## Results: density of states near the Fermi level and Fermi velocity for crystals of space group P-6m2 that contain nitrogen

I ran SCAN calculations in VASP for 6 crystals of space group P-6m2 that contain nitrogen and collected their density of states near the Fermi level and Fermi velocity in the table below. The geometries come from an earlier relaxation with LDA.

| crystal | DOS within 0.2 eV of the Fermi level (states/eV per atom) | mean Fermi velocity (×10⁵ m/s) |
|---|---|---|
| ZrTaN2 | 0.35 | 4.67 |
| HfMoN2 | 0.55 | 2.95 |
| TiTaN2 | 0.42 | 3.97 |
| TaNbN2 | 0.17 | 4.78 |
| TaMoN2 | 0.53 | 3.59 |
| HfTaN2 | 0.31 | 5.14 |

HfMoN2 has the highest density of states near the Fermi level in the table, 0.55 states/eV per atom, and TaNbN2 has the lowest density of states near the Fermi level, 0.17 states/eV per atom. Sorting by density of states near the Fermi level roughly reverses the order by Fermi velocity, since higher densities of states near the Fermi level tend to come with lower Fermi velocities.

One pair that does not fit is HfTaN2 (density of states near the Fermi level 0.31 states/eV per atom, Fermi velocity 5.14 ×10⁵ m/s) and TaNbN2 (density of states near the Fermi level 0.17 states/eV per atom, Fermi velocity 4.78 ×10⁵ m/s). The density of states near the Fermi level of HfTaN2 is higher, and still its Fermi velocity is higher. The density of states near the Fermi level drops steadily down the group: TiTaN2 0.42 states/eV per atom, ZrTaN2 0.35 states/eV per atom, HfTaN2 0.31 states/eV per atom.